The elastic constant C12 and Debye temperature of 10 crystals that contain cadmium were calculated with r2SCAN in VASP and are tabulated below.

```
crystal     structure  C12 (GPa)  elastic Debye temperature (K)
CdAs2O6         P-31m      150.7                            514
ZrCdCu2Se4      I-42m       58.0                            184
ScCdPS            R3m       51.4                            228
Cd2TeS         P4/mmm       49.7                            247
Cd2HgS3          P3m1       48.9                            194
Cd2HgTeS2        P3m1       41.9                            171
Cd2HgSe3         P3m1       41.4                            167
CdHg2Te2Se       P3m1       33.5                            144
Cd2HgTe3         P3m1       31.0                            152
Cd2TeS            R3m       29.2                            182
```

Elastic constant C12 and Debye temperature tend to rise together, a higher elastic constant C12 mostly going with a higher Debye temperature. Although the elastic constant C12 of ZrCdCu2Se4 is higher than that of Cd2TeS (P4/mmm) (58.0 GPa against 49.7 GPa), its Debye temperature is lower (184 K against 247 K).